This record gives calculated mean nearest-neighbour distance and density for 7 crystals that contain tantalum. The calculations were run in VASP 6.6.1 with PBEsol.

| crystal | mean nearest-neighbour distance (Å) | density (g/cm³) |
|---|---|---|
| Y3Sc3Ta2O14 (C2) | 2.038 | 6.045 |
| Hf3Ta3Al6C10 (P-3m1) | 2.096 | 9.039 |
| HfTaGeO6 (Imm2) | 2.103 | 9.585 |
| Ba2LaTaO6 (Pmm2) | 2.132 | 6.476 |
| TaRuSn2O6 (Fm-3m) | 2.145 | 8.192 |
| TaNb3C4 (Pmm2) | 2.210 | 9.367 |
| Zr2TaNbSi4 (P2/m) | 2.585 | 6.653 |

Of all entries, HfTaGeO6 had the highest density (9.585 g/cm³) and Y3Sc3Ta2O14 the lowest (6.045 g/cm³). No clear relation between the density and the mean nearest-neighbour distance was found in this table.